### Results for point defects in crystals that contain tungsten: outward shift of the neighbours and maximum shift of a host atom

The outward shift of the neighbours and maximum shift of a host atom of 11 point defects in crystals that contain tungsten were computed with PBE. VASP was used for all runs, and the table shows the results.

```
crystal    crystal structure                                      defect  mean outward shift of neighbours (Å)  max. shift of a host atom (Å)
ZrHfW4                 F-43m                 W vacancy, cell of 23 atoms                                −0.078                          0.088
PtIrW2                  Pmm2                Pt vacancy, cell of 31 atoms                                −0.039                          0.067
W3MoSi8                 Immm  Si vacancy (site 2 of 3), cell of 35 atoms                                −0.034                          0.153
WTeS                       –          S vacancy, sheet, cell of 35 atoms                                −0.027                          0.089
W2MoSi6                 C222         Si-on-Mo antisite, cell of 36 atoms                                −0.012                          0.051
WMo3N4                 P-6m2  Mo vacancy (site 2 of 2), cell of 31 atoms                                 0.003                          0.103
W3MoO12                 P4mm   W vacancy (site 1 of 3), cell of 31 atoms                                 0.037                          0.212
WSn3S8                  R-3m  S vacancy (next to 3 Sn), cell of 23 atoms                                 0.043                          0.166
Ta2WMoN4               P-6m2                Mo vacancy, cell of 31 atoms                                 0.046                          0.220
BaSrMgWO6              F-43m                Sr vacancy, cell of 39 atoms                                 0.095                          0.096
HfWO5                     Pm   O vacancy (site 4 of 5), cell of 27 atoms                                 0.248                          1.084
```

At the top of the range in maximum shift of a host atom is the O vacancy in HfWO5, with 1.084 Å. At the bottom is the Si-on-Mo antisite in W2MoSi6, with 0.051 Å. Crystals with a larger maximum shift of a host atom mostly have a larger outward shift of the neighbours as well. Compare the W vacancy in W3MoO12 with the Sr vacancy in BaSrMgWO6. The maximum shift of a host atom is 0.212 Å for the W vacancy in W3MoO12 and 0.096 Å for the Sr vacancy in BaSrMgWO6. The outward shift of the neighbours is 0.037 Å for the W vacancy in W3MoO12 and 0.095 Å for the Sr vacancy in BaSrMgWO6, so it is smaller for the crystal with the larger maximum shift of a host atom. Likewise, the W vacancy in ZrHfW4 and the Si-on-Mo antisite in W2MoSi6 run against the tendency. For the W vacancy in ZrHfW4, the maximum shift of a host atom is 0.088 Å and the outward shift of the neighbours is −0.078 Å. For the Si-on-Mo antisite in W2MoSi6, the values are 0.051 Å and −0.012 Å. So the W vacancy in ZrHfW4 has the larger maximum shift of a host atom but the smaller outward shift of the neighbours. The 3 crystals that contain oxygen have a mean maximum shift of a host atom of 0.464 Å. The others have a mean of 0.117 Å.